The table below lists the mean nearest-neighbour distance and surface energy of 19 films that contain silicon, all calculated with PET-OMat-S in UPET.

| crystal | crystal structure | film | mean nearest-neighbour distance (Å) | surface energy (J/m²) |
|---|---|---|---|---|
| SiO2(110) | C222_1 | 4.3 Å | 1.639 | 0.5 |
| ZnSiN2(100) | Pna2_1 | 7.9 Å | 1.756 | 1.8 |
| ZrSiO4(100) | I-4m2 | 3.7 Å | 1.775 | 0.6 |
| Si3C(110) | Imm2 | 6.5 Å | 1.871 | 1.5 |
| BeSiP2(11-20) | R3m | 10.8 Å | 2.163 | 0.9 |
| CoNiSi2(010) | Pmc2_1 | 17.2 Å | 2.266 | 2.9 |
| FeCo2Si6(10-10) | P-3m1 | 13.0 Å | 2.300 | 1.7 |
| HfNi2Si2(100) | I4/mmm | 7.4 Å | 2.346 | 2.1 |
| Pt2SiGe(010) | Pmc2_1 | 12.0 Å | 2.418 | 1.5 |
| Pd6Si2Ge(10-10) | P-62m | 22.7 Å | 2.459 | 1.3 |
| TiPdSi2(010) | P2_1/m | 3.5 Å | 2.461 | 1.3 |
| Re2SiGe(100) | P2_1 | 14.6 Å | 2.463 | 1.7 |
| ZrTiPt2Si2(100) | Pmn2_1 | 7.7 Å | 2.500 | 2.1 |
| TaSi2(0001) | P6_422 | 8.7 Å | 2.563 | 2.0 |
| WMoSi4(010) | Cmmm | 15.7 Å | 2.574 | 2.2 |
| TiSi(100) | Cmmm | 3.7 Å | 2.618 | 1.5 |
| SiGeSn2(010) | Fmm2 | 10.5 Å | 2.647 | 0.3 |
| Mg2Si(110) | antifluorite | 4.5 Å | 2.669 | 0.7 |
| Ce2Al2SiGe(010) | Imm2 | 4.2 Å | 2.671 | 0.9 |

For this set of crystals there is no obvious connection between the surface energy and the mean nearest-neighbour distance. Sorted from the largest mean nearest-neighbour distance to the smallest mean nearest-neighbour distance, the list starts with Ce2Al2SiGe(010) at 2.671 Å and ends with SiO2(110) at 1.639 Å.